### Calculated volume per atom, band gap and density of crystals that contain oxygen

Values of volume per atom, band gap and density are given for 8 crystals that contain oxygen. They were obtained from PBE+D3(BJ) calculations run in GPAW 26.7.0. Calculated with PBE+D3(BJ), a band gap is usually smaller than the measured one.

| crystal | volume per atom (Å³) | band gap (eV) | density (g/cm³) |
|---|---|---|---|
| SrGeCO (P3m1) | 16.241 | 0.88 | 4.8 |
| V2WMoO10 (P-4) | 13.511 | 0.15 | 4.8 |
| CuO (P6_3/mmc) | 12.556 | 0.00 | 5.3 |
| Si2N2O (Imm2) | 12.019 | 5.04 | 2.8 |
| IrWO4 (P-6m2) | 11.851 | 0.00 | 10.3 |
| SiCO4 (P6_3) | 11.673 | 6.06 | 2.5 |
| Al2O3 (R-3c) | 8.678 | 5.97 | 3.9 |
| LiO (P6_3/mmc) | 8.090 | 2.19 | 2.4 |

Crystals with a higher density tend to have a smaller band gap. Counter to this, Al2O3 combines a higher density than LiO (3.9 g/cm³ against 2.4 g/cm³) with a larger band gap (5.97 eV against 2.19 eV).